# Computed data for point defects in crystals that contain bismuth: distance to the site's neighbours and change in volume per atom

Listed below are the distance to the site's neighbours and change in volume per atom of 8 point defects in crystals that contain bismuth. All values were calculated with MACE-MPA-0 in MACE 0.3.16.

```
crystal	crystal structure	defect	mean distance to neighbours (Å)	change in volume (%)
Bi	R-3m	12.5% Sn	3.104	-1.934
La4Bi3	I-43d	Y-doped, cell of 28 atoms	3.506	-0.942
Bi2SeO2	I4/mmm	Cl-doped, cell of 25 atoms	3.583	-0.629
NaBi	P4/mmm	Zr-doped, cell of 32 atoms	3.364	-0.608
Bi2TeO2	I4/mmm	10% Sb	2.150	-0.277
BiVO4	I4_1/amd	Ti-doped, cell of 36 atoms	1.832	0.803
LiBiO3	R-3c	16.7% N	2.148	1.118
Ga4CdBi4S	Cm	Hg-doped, cell of 30 atoms	2.889	1.218
```

- Crystals with a larger distance to the site's neighbours tend to have a smaller change in volume per atom.
- Compared with Bi with 12.5% Sn, Cl-doped Bi2SeO2 has the larger distance to the site's neighbours (3.583 Å against 3.104 Å), yet its change in volume per atom is larger, at −0.629 % against −1.934 %.
- Nearly equal distance to the site's neighbours does not imply similar change in volume per atom: Bi2TeO2 with 10% Sb and LiBiO3 with 16.7% N have 2.150 Å and 2.148 Å, but −0.277 % and 1.118 %.